## Calculated minimum optical phonon frequency and mean nearest-neighbour distance: crystals of space group Imm2

Here 9 crystals of space group Imm2 are listed with minimum optical phonon frequency and mean nearest-neighbour distance. These values were calculated in GPAW 26.7.0 with PBEsol.

```
crystal	min. optical phonon at Γ (cm⁻¹)	mean nearest-neighbour distance (Å)
Ga2InSb2As	52	2.56
Zn2BeS3	91	2.18
Si4GeSn	72	2.42
Si2Ge	96	2.37
LaLuAl2O6	-67	1.98
In3Sb2P	41	2.64
Al5As4P	74	2.43
TaNbSb2	105	2.77
Al2InAsP2	78	2.42
```

The minimum optical phonon frequency is highest for TaNbSb2 (105 cm⁻¹). It is lowest for LaLuAl2O6 (-67 cm⁻¹). In this table the minimum optical phonon frequency and the mean nearest-neighbour distance show no clear relation. In the table, 3 crystals contain aluminium. Their mean minimum optical phonon frequency is 28 cm⁻¹, against 76 cm⁻¹ for the rest. A negative value in this table stands for an imaginary phonon frequency. An imaginary frequency means that the structure is not stable in this form.